# Densities of states near the Fermi level of crystals that contain cobalt

Below are PW91 values of densities of states near the Fermi level for 9 crystals that contain cobalt, obtained with VASP 6.6.1. Before these calculations, each structure was relaxed with PBEsol. Mean atomic masses are taken from the formulas rather than computed.

```
crystal  structure  mean atomic mass (u)  DOS within 0.2 eV of the Fermi level (states/eV per atom)
Co5Ir3        Cmm2                 108.9                                                      1.453
NbCoMo        Ima2                  82.6                                                      1.101
CoPd       WC type                  82.7                                                      1.047
TiCoMo        Ima2                  67.6                                                      1.040
CoNiB2      P2_1/m                  34.8                                                      0.492
CoPdSi2       P2_1                  55.4                                                      0.422
CoCuGe2     Pmn2_1                  66.9                                                      0.390
CoSi2     fluorite                  38.4                                                      0.338
CoNiSi4       R-3m                  38.3                                                      0.182
```

Where the mean atomic mass is higher, the density of states near the Fermi level is usually higher too. Counter to this, the density of states near the Fermi level of CoCuGe2 (0.390 states/eV per atom) is lower than that of CoNiB2 (0.492 states/eV per atom), although CoCuGe2 has the higher mean atomic mass (66.9 u against 34.8 u). The density of states near the Fermi level is highest for Co5Ir3, at 1.453 states/eV per atom, and lowest for CoNiSi4, at 0.182 states/eV per atom.